This table lists 7 sheets that contain sulfur with their band gap and ionisation energy. All values were calculated with r2SCAN in GPAW. The geometries come from an earlier relaxation with PBE+D3(BJ).

| crystal | form | band gap (eV) | ionisation energy (eV) |
|---|---|---|---|
| PtS2 | 4 layers | 0.5 | 5.51 |
| ZrS2 | single layer | 1.4 | 6.73 |
| WS2 | 2 layers | 1.5 | 5.45 |
| SnS2 | 5 layers | 1.7 | 6.90 |
| MoS2 | single layer | 1.9 | 6.14 |
| InS | single layer | 2.3 | 6.70 |
| Al2SeS | single layer | 2.4 | 6.30 |

The highest ionisation energy in the table belongs to SnS2, at 6.90 eV, and the lowest to WS2, at 5.45 eV. Knowing the band gap of a crystal here says little about its ionisation energy.